We calculated minimum direct gaps for 8 crystals of space group R-3 that contain carbon. The method was HSE06@PBE. The program was GPAW. The results are listed below. The input structures had been relaxed with PBE. The mean atomic mass follows directly from the formula of each crystal.

```
crystal   mean atomic mass (u)  minimum direct gap (eV)
ZnCdC2S6                    39                      2.0
MgCdC2O6                    26                      6.1
RbAuC2N2                    56                      4.2
CdHgC2O6                    43                      3.9
ZnCdC2O6                    30                      5.8
ZnHgC2O6                    39                      4.1
CdHgC2S6                    53                      1.8
C                           12                      6.0
```

The minimum direct gap ranges from 1.8 eV for CdHgC2S6 to 6.1 eV for MgCdC2O6. A larger minimum direct gap tends to go with a lower mean atomic mass. Compare RbAuC2N2 with ZnCdC2S6. The minimum direct gap of RbAuC2N2, 4.2 eV, is larger than the 2.0 eV of ZnCdC2S6. The mean atomic mass of RbAuC2N2, 56 u, is higher than the 39 u of ZnCdC2S6. This goes against the tendency.

Whether all of these crystals can be made is not shown by these calculations. Some have never been made.